## Calculated mean nearest-neighbour distance and surface energy of films with (010) faces

This table contains 11 films with (010) faces and their mean nearest-neighbour distance and surface energy, each calculated with PET-OMat-S in UPET.

```
crystal           crystal structure    film  mean nearest-neighbour distance (Å)  surface energy (J/m²)
MnFeP2(010)                  Pmn2_1   5.2 Å                               2.2707                   2.26
Y4InN5(010)                    Immm   7.3 Å                               2.3639                   0.91
Nb2Se3(010)                  P2_1/m   6.9 Å                               2.5080                   0.71
AlIn4As5(010)                    Cm   4.3 Å                               2.5540                   0.40
MgZn3O4(010)                   Amm2   4.0 Å                               1.9338                   2.48
Fe2Co(010)                     Fmmm   4.0 Å                               2.4060                   2.38
KSb(010)                     P2_1/c  10.6 Å                               3.1980                   0.24
HfCo2WSi2(010)               Pmc2_1  21.2 Å                               2.3912                   2.51
ZrSi(010)                      Pnma   5.7 Å                               2.5622                   1.77
Mg2ZnHg2Te5(010)                 Cm   9.0 Å                               2.7339                   0.19
Ni2SiGe(010)                 Pmc2_1  11.2 Å                               2.3047                   1.80
```

The highest surface energy in the table belongs to HfCo2WSi2(010), at 2.51 J/m². The lowest surface energy belongs to Mg2ZnHg2Te5(010), at 0.19 J/m². As a rule, though with exceptions, the crystals with a larger mean nearest-neighbour distance have a lower surface energy. HfCo2WSi2(010) and MnFeP2(010) run against this tendency: HfCo2WSi2(010) has the larger mean nearest-neighbour distance (2.3912 Å against 2.2707 Å), yet its surface energy is higher (2.51 J/m² against 2.26 J/m²). Although Y4InN5(010) and Fe2Co(010) differ little in mean nearest-neighbour distance, with 2.3639 Å and 2.4060 Å, the surface energy is 0.91 J/m² for Y4InN5(010) and 2.38 J/m² for Fe2Co(010). Averaged over the 3 crystals that contain silicon, the surface energy is 2.03 J/m², against 1.20 J/m² for the rest.